For 10 films with (010) faces, we compute the surface energy and ionisation energy with PBEsol, using VASP 6.6.1, and collect the results in the table below.

| crystal | crystal structure | film | surface energy (J/m²) | ionisation energy (eV) |
|---|---|---|---|---|
| InAlN2(010) | Cm | 6.6 Å | 1.71 | 5.47 |
| BaSn2PbS4(010) | C2/m | 6.3 Å | 0.53 | 3.90 |
| Al4AsP3(010) | Cm | 7.8 Å | 0.92 | 5.67 |
| LaNbO4(010) | C2/c | 17.1 Å | 1.00 | 6.90 |
| LiGaS2(010) | Pna2_1 | 11.8 Å | 0.52 | 6.38 |
| AlAuAsBr(010) | Cc | 18.2 Å | 0.31 | 5.24 |
| Ga3In2SbAs4(010) | Cm | 6.3 Å | 0.61 | 4.92 |
| Ga3InSb2AsP(010) | Cm | 6.3 Å | 0.59 | 4.88 |
| GeSnO4(010) | Cmmm | 9.8 Å | 1.20 | 7.19 |
| YSc3InN5(010) | Imm2 | 9.2 Å | 1.12 | 3.83 |

The surface energy ranges from 0.31 J/m² for AlAuAsBr(010) up to 1.71 J/m² for InAlN2(010). We find no clear connection between the ionisation energy and the surface energy of these crystals. The mean surface energy is 0.61 J/m² for the 4 crystals that contain arsenic, compared with 1.01 J/m² for the rest of the table.